The entries in the table are the volume per atom and density of 12 crystals that contain gallium, computed with PBE in VASP 6.6.1. Unlike the other columns, the mean atomic mass needs no calculation. It is fixed by the formula alone.

| crystal | structure | mean atomic mass (u) | volume per atom (Å³) | density (g/cm³) |
|---|---|---|---|---|
| La6GaAs | P4/mmm | 122.26 | 29.5 | 6.9 |
| GaIn4Sb5 | Imm2 | 113.78 | 35.1 | 5.4 |
| GaPd2 | Pnma | 94.19 | 15.0 | 10.4 |
| BaGa5 | P6/mmm | 80.99 | 23.2 | 5.8 |
| Ga6Sb3As2P | Pm | 80.37 | 26.2 | 5.1 |
| Ga2In2SbP3 | Pm | 72.97 | 25.7 | 4.7 |
| Al2GaIn3As4P2 | C2 | 69.15 | 25.4 | 4.5 |
| Al2Ga2Fe7 | P-6m2 | 53.12 | 13.0 | 6.8 |
| Al2Ga3InP6 | Cm | 46.98 | 21.7 | 3.6 |
| Ga4PN3 | P3m1 | 43.99 | 13.8 | 5.3 |
| Al2Ga2AsP2N | Pm | 43.04 | 19.0 | 3.8 |
| LaAl2GaO6 | R3 | 35.86 | 10.7 | 5.5 |

Of the crystals listed, GaIn4Sb5 has the largest volume per atom, 35.1 Å³, and LaAl2GaO6 the smallest, 10.7 Å³. Crystals with a larger volume per atom tend to have a higher mean atomic mass as well, although the trend is not without exceptions. Al2GaIn3As4P2 and GaPd2 show that the rule can fail. The volume per atom is larger for Al2GaIn3As4P2 (25.4 Å³) than for GaPd2 (15.0 Å³), whereas the mean atomic mass is lower for Al2GaIn3As4P2 (69.15 u) than for GaPd2 (94.19 u). Among the entries, 3 crystals contain antimony. Their volume per atom averages 29.0 Å³, while the others average 19.0 Å³.